Table of band gap and mean nearest-neighbour distance for crystals of space group P4/mbm that contain oxygen

For each of 11 crystals of space group P4/mbm that contain oxygen, the table gives the band gap and mean nearest-neighbour distance as calculated with PBEsol in VASP.

| crystal | band gap (eV) | mean nearest-neighbour distance (Å) |
|---|---|---|
| ReWO6 | 0.0 | 1.8884 |
| CrMoO6 | 0.0 | 1.8342 |
| CrWO6 | 0.0 | 1.8388 |
| ReMoO6 | 0.0 | 1.8799 |
| SrNbO3 | 0.0 | 2.1469 |
| AgNbO3 | 0.8 | 2.0833 |
| Sr2GaSbO6 | 0.8 | 2.0897 |
| Sr2TiSnO6 | 2.0 | 2.1033 |
| NaTaO3 | 2.3 | 2.0865 |
| Sr2ZrSnO6 | 3.0 | 2.1693 |
| SrZrO3 | 3.2 | 2.1901 |

On the whole, a larger mean nearest-neighbour distance goes with a larger band gap. Compare SrNbO3 with AgNbO3: the mean nearest-neighbour distance is 2.1469 Å for SrNbO3 and 2.0833 Å for AgNbO3, so larger for SrNbO3, whereas the band gap of SrNbO3, 0.0 eV, is smaller than that of AgNbO3, 0.8 eV. Compare Sr2GaSbO6 and NaTaO3: the mean nearest-neighbour distance differs little (2.0897 Å against 2.0865 Å), while the band gap differs markedly (0.8 eV against 2.3 eV).